## Computed outward shift of the neighbours, maximum shift of a host atom, defect formation energy and maximum gap near the Fermi level of point defects in crystals that contain gallium

This table gives the outward shift of the neighbours, maximum shift of a host atom, defect formation energy and maximum gap near the Fermi level of 6 point defects in crystals that contain gallium. The values come from LDA calculations run in Quantum ESPRESSO.

| crystal | crystal structure | defect | mean outward shift of neighbours (Å) | max. shift of a host atom (Å) | defect formation energy (eV) | max. gap near the Fermi level (eV) |
|---|---|---|---|---|---|---|
| InGaZnO4 | R3m | Ga-on-Zn antisite, cell of 28 atoms | -0.1 | 0.09 | -0.19 | 1.452 |
| MgGaInO4 | R3m | In-on-Ga antisite, cell of 28 atoms | 0.1 | 0.13 | 1.41 | 2.137 |
| Ga3AlN4 | Cmm2 | Ga-on-Al antisite, +1% biaxial strain in the (110) plane, cell of 32 atoms | 0.0 | 0.05 | 1.81 | 2.229 |
| GaIn2N3 | P3m1 | N vacancy (site 1 of 6), cell of 35 atoms | -0.1 | 0.14 | 1.88 | 0.616 |
| Ga2AsP | P-4m2 | P vacancy, cell of 31 atoms | -0.2 | 0.25 | 3.52 | 0.375 |
| LiGaO2 | R-3m | Li vacancy, cell of 27 atoms | 0.1 | 0.07 | 5.22 | 4.274 |

The Li vacancy in LiGaO2 has the largest maximum gap near the Fermi level, with 4.274 eV. The P vacancy in Ga2AsP has the smallest, with 0.375 eV. The maximum gap near the Fermi level and the maximum shift of a host atom tend to move in opposite directions. Where the maximum gap near the Fermi level is larger, the maximum shift of a host atom is mostly smaller. The In-on-Ga antisite in MgGaInO4 and the Ga-on-Zn antisite in InGaZnO4 form an exception. The maximum gap near the Fermi level of the In-on-Ga antisite in MgGaInO4 is 2.137 eV, against 1.452 eV for the Ga-on-Zn antisite in InGaZnO4. The maximum shift of a host atom of the In-on-Ga antisite in MgGaInO4 is 0.13 Å, which is larger than the 0.09 Å of the Ga-on-Zn antisite in InGaZnO4. A mean maximum gap near the Fermi level of 2.621 eV holds for the 3 crystals that contain oxygen. The remaining crystals give a mean of 1.073 eV.

Defect energies are given for neutral defects. The reference for exchanged atoms is the pure elements.